Table of maximum atomic spin moment, distance to the site's neighbours and density of states near the Fermi level for point defects in crystals that contain gold

For 6 point defects in crystals that contain gold I ran PBE calculations in the unnamed code. The table shows the resulting maximum atomic spin moment, distance to the site's neighbours and density of states near the Fermi level.

| crystal | crystal structure | defect | max. spin moment of an atom (μB) | mean distance to neighbours (Å) | DOS within 0.4 eV of the Fermi level (states/eV per atom) |
|---|---|---|---|---|---|
| Fe2Ni2CuAu | Pm | 16.7% Zn | 2.67 | 2.62 | 0.9 |
| CuAuSn8 | C222 | Mn-doped, cell of 40 atoms | 2.58 | 2.77 | 0.5 |
| MnAu2 | I4/mmm | Ag-doped, cell of 27 atoms | 3.88 | 2.85 | 0.4 |
| Au4Ru | R-3m | 25% Pt, +1.5% biaxial strain in the (0001) plane | 0.86 | 2.87 | 0.7 |
| Au | fcc | Co-doped, cell of 27 atoms | 1.99 | 2.88 | 0.4 |
| TiAu4 | I4/m | Mo-doped, cell of 30 atoms | 1.69 | 2.90 | 0.6 |

- Crystals with a larger distance to the site's neighbours mostly have a smaller maximum atomic spin moment, though not in every case.
- I'd point to Ag-doped MnAu2 and Fe2Ni2CuAu with 16.7% Zn as one exception. The distance to the site's neighbours is 2.85 Å for Ag-doped MnAu2 and 2.62 Å for Fe2Ni2CuAu with 16.7% Zn, while the maximum atomic spin moment is 3.88 μB for Ag-doped MnAu2 and 2.67 μB for Fe2Ni2CuAu with 16.7% Zn, so the maximum atomic spin moment of Ag-doped MnAu2 is larger despite its larger distance to the site's neighbours.
- I get the largest maximum atomic spin moment for Ag-doped MnAu2, 3.88 μB, and the smallest maximum atomic spin moment for Au4Ru with 25% Pt, 0.86 μB.